### Calculated volume per atom and formation energy of crystals that contain samarium

Using VASP 6.6.1 with PBE, we computed the volume per atom and formation energy of 8 crystals that contain samarium, and the table reports the results. The mean atomic mass is given for reference and follows from the formula, not from the calculations.

| crystal | structure | volume per atom (Å³) | mean atomic mass (u) | formation energy (eV/atom) |
|---|---|---|---|---|
| Sm2Mn17C3 | R-3m | 12.20 | 58 | -0.065 |
| SmNi2SiC | Cmcm | 13.78 | 62 | -0.441 |
| SmCr2GaC | Cmcm | 15.00 | 67 | -0.130 |
| Sm4Ni9Si3Ge2 | R-3m | 15.31 | 76 | -0.576 |
| Sm2V2Ni3Ge3 | Ibam | 17.21 | 80 | -0.302 |
| Sm2TbFeSi2 | Pnma | 22.66 | 95 | -0.544 |
| SmScNi2Pb | P4_2/mnm | 19.60 | 104 | -0.435 |
| Sr2SmCrTe5 | Cmc2_1 | 34.07 | 113 | -1.361 |

The values of the formation energy span a range between Sr2SmCrTe5, at -1.361 eV/atom, and Sm2Mn17C3, at -0.065 eV/atom. In general, the formation energy is lower where the volume per atom is larger, with some exceptions. An example that departs from the trend is Sm2V2Ni3Ge3. Its volume per atom of 17.21 Å³ lies above the 13.78 Å³ of SmNi2SiC, yet its formation energy is higher: -0.302 eV/atom against -0.441 eV/atom. The 3 crystals that contain carbon have a mean formation energy of -0.212 eV/atom, the others one of -0.644 eV/atom.